This table covers 13 crystals of space group C2/m. The minimum direct gap and effective hole mass shown for each were calculated with LAK, with VASP as the code. The geometries come from an earlier relaxation with r2SCAN.

| crystal | minimum direct gap (eV) | hole mass (mₑ) |
|---|---|---|
| ZrO2 | 5.274 | 4.122 |
| TiO2 | 3.580 | 3.754 |
| HfTiO4 | 3.918 | 3.405 |
| Ta8Ag2O21 | 2.837 | 3.118 |
| Nb8Ag2O21 | 2.134 | 2.654 |
| Ca2HfSnO6 | 5.126 | 2.247 |
| ThTi2O6 | 3.917 | 1.310 |
| K4AgAuBi2 | 1.306 | 1.253 |
| In2CoAg3O6 | 1.694 | 0.987 |
| LaTaPb2O6 | 2.567 | 0.915 |
| YSc4InN6 | 2.034 | 0.507 |
| Sc2AlN3 | 1.192 | 0.428 |
| TlAg3Se2 | 0.994 | 0.427 |

The minimum direct gap and the effective hole mass mostly move together here. A crystal with a larger minimum direct gap usually also has a larger effective hole mass. One exception is Ca2HfSnO6 compared with TiO2: Ca2HfSnO6 has the larger minimum direct gap of the two (5.126 eV against 3.580 eV), yet its effective hole mass is smaller (2.247 mₑ against 3.754 mₑ). With minimum direct gaps of 3.918 eV and 3.917 eV, HfTiO4 and ThTi2O6 are almost level, but the effective hole mass separates them clearly: 3.405 mₑ against 1.310 mₑ.